We calculated band gaps for 8 crystals that contain sulfur. The runs used SCAN in VASP 6.6.1. Results are in the table. The input structures had already been relaxed using r2SCAN+rVV10. Unlike the other columns, mean atomic mass is not a calculated value. It is set by the formula.

| crystal | structure | band gap (eV) | mean atomic mass (u) |
|---|---|---|---|
| CdPbS2 | P-6m2 | 0.0 | 96 |
| TiWSe2S2 | P3m1 | 0.0 | 76 |
| WSnSe2S2 | P3m1 | 0.0 | 87 |
| TaPt2Se4S2 | P3m1 | 0.0 | 106 |
| Pb4As2Te2S5 | R-3m | 0.4 | 107 |
| Pb4Bi2Te2S5 | R-3m | 0.6 | 128 |
| HfPtS4 | P-3m1 | 0.9 | 84 |
| GeSnSeS | P2_1/m | 1.0 | 76 |

The mean atomic mass does not follow the band gap in any clear way in this set.